For 17 crystals of three elements, formation energy, mean nearest-neighbour distance and density as calculated with PW91 using ABINIT. Mean atomic mass follows from the formula, not from the calculations.

| crystal | structure | mean atomic mass (u) | formation energy (eV/atom) | mean nearest-neighbour distance (Å) | density (g/cm³) |
|---|---|---|---|---|---|
| NaLi3H4 | Pm-3m | 6.0 | -0.3182 | 2.149 | 1.00 |
| Na3LiH4 | Pm-3m | 10.0 | -0.2202 | 2.349 | 1.28 |
| Mg2AsCl | R3m | 39.7 | -0.8758 | 2.547 | 2.42 |
| Na3SI | R3m | 45.6 | -1.1912 | 2.871 | 2.50 |
| Na3SI | Pm-3m | 45.6 | -1.1912 | 2.887 | 2.50 |
| KCuCl2 | P4/mmm | 43.4 | -0.9294 | 2.880 | 2.95 |
| NbAlO4 | P-4m2 | 30.6 | -2.6643 | 1.910 | 5.06 |
| CuAgCl2 | P4/mmm | 60.6 | -0.3160 | 2.696 | 5.10 |
| ScNbO4 | P-4m2 | 33.6 | -2.9848 | 2.012 | 5.17 |
| MoSiC2 | R3m | 37.0 | 0.2418 | 1.935 | 5.25 |
| Zn2TeSe | P3m1 | 84.3 | -0.5666 | 2.533 | 5.29 |
| Zn2TeSe | P-4m2 | 84.3 | -0.5768 | 2.549 | 5.31 |
| TiMoSi2 | P-6m2 | 50.0 | -0.3383 | 2.584 | 5.51 |
| AlAgTe2 | P-3m1 | 97.5 | -0.2031 | 2.898 | 6.37 |
| PbTiO3 | P4mm | 60.6 | -2.3577 | 1.990 | 7.22 |
| TiWSi2 | P-6m2 | 72.0 | -0.2489 | 2.593 | 7.93 |
| WSiC2 | R3m | 59.0 | 0.2608 | 1.938 | 8.33 |

Crystals with a higher density mostly have a higher mean atomic mass. ScNbO4 and Na3SI (R3m) go against this. ScNbO4 has the higher density (5.17 g/cm³ against 2.50 g/cm³) but a lower mean atomic mass (33.6 u against 45.6 u). Density is mean atomic mass over volume per atom. Each atom of Na3SI (R3m) occupies 30.3 Å³, while in ScNbO4 it is only 10.8 Å³, so Na3SI (R3m) is less dense although its atoms are heavier. The highest density belongs to WSiC2 at 8.33 g/cm³, the lowest density to NaLi3H4 at 1.00 g/cm³.